Elastic constant C11, shear modulus, band gap and elastic constant C13 of crystals of space group P3m1

Calculated values of the elastic constant C11, shear modulus, band gap and elastic constant C13 for 10 crystals of space group P3m1 are collected in the table. The calculations used PBE+D3(BJ) in VASP.

```
crystal    C11 (GPa)  shear modulus (GPa)  band gap (eV)  C13 (GPa)
TaWSe3S        185.1                 35.8            0.0       10.8
Ti2SeS3        136.9                 33.5            0.0       13.6
HfTiSe3S       115.8                 28.1            0.0       12.3
Pt2TeSe2S      187.2                 43.5            0.0       45.2
Zn2PCl          90.8                 14.2            0.0       13.8
Zn2PBr          94.5                 14.6            0.0       10.2
ZrHf2Se5S      122.9                 27.2            0.2        9.2
Mo2Te3Se       146.4                 39.6            0.4       15.4
Zn2PI           95.4                 13.7            0.8        7.9
Zn2BrCl3        72.0                 11.8            3.2        8.7
```

The elastic constant C13 ranges from 7.9 GPa for Zn2PI to 45.2 GPa for Pt2TeSe2S. A higher shear modulus mostly goes with a higher elastic constant C13 in this table. TaWSe3S goes against this tendency. Its shear modulus is higher than that of Zn2PCl (35.8 GPa against 14.2 GPa), yet its elastic constant C13, 10.8 GPa, is lower than the 13.8 GPa of Zn2PCl. The series Zn2PCl 13.8 GPa, Zn2PBr 10.2 GPa, Zn2PI 7.9 GPa replaces one element by the next in its group, and each step lowers the elastic constant C13. These results say nothing about whether every crystal listed can actually be made. Some are known only on paper.